**Crystals of space group Cmc2_1 that contain oxygen: minimum direct gap, mean nearest-neighbour distance, density and formation energy**

The table lists the minimum direct gap, mean nearest-neighbour distance, density and formation energy of 16 crystals of space group Cmc2_1 that contain oxygen, calculated with PBEsol in VASP 6.6.1.

| crystal | minimum direct gap (eV) | mean nearest-neighbour distance (Å) | density (g/cm³) | formation energy (eV/atom) |
|---|---|---|---|---|
| BaSrSnO4 | 2.878 | 2.1861 | 6.2 | -2.4875 |
| Y3ScO6 | 3.768 | 2.1202 | 5.1 | -3.6364 |
| Na2NiO2 | 1.170 | 2.0490 | 3.9 | -1.2364 |
| La2ZrTiO7 | 3.143 | 2.0355 | 5.9 | -3.4976 |
| Mg3Zr2O7 | 4.448 | 2.0183 | 4.5 | -3.0780 |
| Sr2Nb2O7 | 2.768 | 2.0130 | 5.2 | -3.0553 |
| Zn2CdO3 | 0.192 | 2.0082 | 6.1 | -1.3344 |
| MgZnCdO3 | 0.930 | 2.0082 | 5.3 | -1.7321 |
| YTaO4 | 3.796 | 1.9967 | 7.1 | -3.2904 |
| Li2PbO3 | 1.111 | 1.9715 | 6.0 | -1.4641 |
| ScTaO4 | 3.390 | 1.9569 | 6.3 | -3.1574 |
| Mg3Ti2O7 | 2.894 | 1.9342 | 3.9 | -2.9715 |
| Si2P2O | 1.485 | 1.8888 | 2.5 | -0.8129 |
| Li2GeO3 | 3.763 | 1.8090 | 3.5 | -2.0518 |
| Al2O3 | 4.162 | 1.7301 | 2.5 | -3.0138 |
| B2O3 | 8.677 | 1.4286 | 3.1 | -2.4913 |

The formation energy and the minimum direct gap largely run in opposite directions: the larger the minimum direct gap, the lower the formation energy in most cases. One deviation is found for B2O3 and La2ZrTiO7. The minimum direct gap is 8.677 eV for B2O3 and 3.143 eV for La2ZrTiO7, while the formation energy is -2.4913 eV/atom and -3.4976 eV/atom, so the formation energy of B2O3 is higher despite its larger minimum direct gap. Of all entries, B2O3 has the largest minimum direct gap, at 8.677 eV, and Zn2CdO3 the smallest, at 0.192 eV.